Using VASP 6.6.1 with r2SCAN, we obtained the mean nearest-neighbour distance and band gap of 15 crystals that contain arsenic, listed below.

```
crystal,structure,mean nearest-neighbour distance (Å),band gap (eV)
In3B5As8,Pm,2.1278,0.00
Al6GaAs6P,Cm,2.4329,1.76
AlGaInSb2As,Pm,2.5909,0.17
Al7As3P4,R3m,2.3926,1.56
In2SbAs,Cm,2.7033,0.00
Cd4GeSn3As8,C2,2.5741,0.00
InCdAsS,R3m,2.5735,0.52
B2BiAs,P-4m2,2.1801,0.49
Zn2GeSnAs4,Ama2,2.4526,0.00
Sr3AlAs3,Cmce,2.7719,1.31
SrAs2S6,P-31m,2.4300,0.46
Mo3As2P,P-62c,2.5110,0.00
Ga3AlAs4,Amm2,2.4531,1.16
BaRh2As2,I4/mmm,2.6440,0.00
Mg3As2,Pn-3m,2.6655,1.24
```

For the 5 crystals that contain aluminium, the band gap averages 1.19 eV. The other crystals average 0.27 eV. The mean nearest-neighbour distance does not follow the band gap in any obvious way here.